The table holds calculated density of states near the Fermi level, formation energy and Drude plasma energy. It covers 10 crystals that contain tungsten. The calculations used r2SCAN in the unnamed plane-wave code.

| crystal | DOS within 0.2 eV of the Fermi level (states/eV per atom) | formation energy (eV/atom) | Drude plasma energy (eV) |
|---|---|---|---|
| W2Mo (I4/mmm) | 0.46 | -0.001 | 7.7 |
| TaW (Fd-3m) | 0.71 | -0.065 | 7.9 |
| WMoN (Imma) | 0.49 | -0.236 | 5.0 |
| NbW2C3 (P-6m2) | 0.35 | -0.239 | 4.0 |
| TaWMoAs3 (P3m1) | 0.51 | -0.249 | 4.2 |
| Ti3Al2W (P4/mmm) | 0.59 | -0.333 | 2.8 |
| W2P3 (P-6m2) | 0.23 | -0.410 | 3.1 |
| NbWC (P4/nmm) | 0.47 | -0.429 | 6.6 |
| Ti3Ru2W (P4/mmm) | 0.56 | -0.542 | 5.6 |
| TiWN (Pmn2_1) | 0.48 | -0.908 | 4.7 |

The highest density of states near the Fermi level belongs to TaW, at 0.71 states/eV per atom. The lowest density of states near the Fermi level belongs to W2P3, at 0.23 states/eV per atom. The density of states near the Fermi level does not predict the Drude plasma energy here. No clear tendency is visible.